# Calculated volume per atom and density of crystals of two elements

Calculations with PBE in VASP 6.6.1 gave the volume per atom and density of 15 crystals of two elements. The table shows the results. The formula alone gives the mean atomic mass. No calculation is needed for it.

```
crystal  structure  mean atomic mass (u)  volume per atom (Å³)  density (g/cm³)
In4Sb        Pm-3m                116.21                  34.1             5.65
GaSi2       P6_3mc                 41.96                  18.5             3.76
Si5C3        P-4m2                 22.06                  12.3             2.97
ZrH           Pmmm                 46.12                  16.9             4.53
Ta2Sn       I4/mmm                160.20                  19.3            13.77
Ta2Rh       P4/mmm                154.94                  19.5            13.20
Zn7O          P3m1                 59.21                  14.9             6.59
Pd2Ir       I4/mmm                135.02                  15.1            14.81
Hf4Te        Im-3m                168.31                  26.9            10.40
GeSb2       P6/mmm                105.38                  25.8             6.78
P4C            I-4                 27.18                  16.9             2.67
FeS2          Pnnm                 39.99                  13.6             4.89
Al7Ir        Fm-3m                 47.64                  15.3             5.16
Ir3O         Im-3m                148.16                  15.2            16.18
AuSi3     P6_3/mmc                 70.31                  16.4             7.14
```

- The mean atomic mass and the density tend to rise together. A higher mean atomic mass usually goes with a higher density.
- Hf4Te and Pd2Ir go against this trend. Hf4Te has the higher mean atomic mass of the two, 168.31 u against 135.02 u. Yet its density is lower: 10.40 g/cm³ against 14.81 g/cm³.
- Hf4Te has heavier atoms, yet it is less dense than Pd2Ir. Its atoms take up more room, at 26.9 Å³ against 15.1 Å³. That accounts for the difference.
- In4Sb and AuSi3 also break the trend. In4Sb has the higher mean atomic mass, 116.21 u compared with 70.31 u. But its density, 5.65 g/cm³, is lower than the 7.14 g/cm³ of AuSi3.
- More room per atom explains why In4Sb is less dense than AuSi3. The volume per atom is 34.1 Å³ for In4Sb and 16.4 Å³ for AuSi3. This outweighs the heavier atoms of In4Sb.
- The 3 crystals that contain iridium have a mean density of 12.05 g/cm³. The others have a mean of 6.86 g/cm³.